## Volumes per atom in a set of crystals that contain sodium

Below are volumes per atom for 11 crystals that contain sodium. They come from calculations with SevenNet-0, carried out in SevenNet 0.13.0. The mean atomic mass needs no calculation, since it follows from the formula of each crystal.

| crystal | mean atomic mass (u) | volume per atom (Å³) |
|---|---|---|
| Na2MnZnBi2 (P-4m2) | 97.38 | 26.52 |
| NaZnAs (P4/nmm) | 54.43 | 20.67 |
| K3NaW2O6 (P-3) | 50.33 | 21.05 |
| Na3Li3Sb2 (P3m1) | 41.66 | 25.05 |
| Na3InO2 (Pmmm) | 35.96 | 17.82 |
| Na2PdH2 (I4/mmm) | 30.88 | 14.63 |
| NaTiO2 (R-3m) | 25.71 | 10.87 |
| Na2PdH4 (I4/mmm) | 22.35 | 13.45 |
| NaLiS (half-Heusler) | 20.66 | 20.19 |
| NaNO3 (R-3c) | 17.00 | 13.04 |
| NaH (rock salt) | 12.00 | 14.02 |

The largest volume per atom in the table belongs to Na2MnZnBi2 (26.52 Å³), the smallest to NaTiO2 (10.87 Å³). Broadly, a larger volume per atom comes with a higher mean atomic mass in this table, although the pattern is not strict. For NaH and NaTiO2 the order is different: NaH has the larger volume per atom (14.02 Å³ versus 10.87 Å³), while its mean atomic mass (12.00 u) is lower than that of NaTiO2 (25.71 u). Na3Li3Sb2 and NaZnAs form another exception: Na3Li3Sb2 has the larger volume per atom (25.05 Å³ against 20.67 Å³), yet its mean atomic mass, 41.66 u, is lower than the 54.43 u of NaZnAs. For the 3 entries that contain hydrogen, the mean volume per atom is 14.03 Å³. The remaining entries give 19.40 Å³.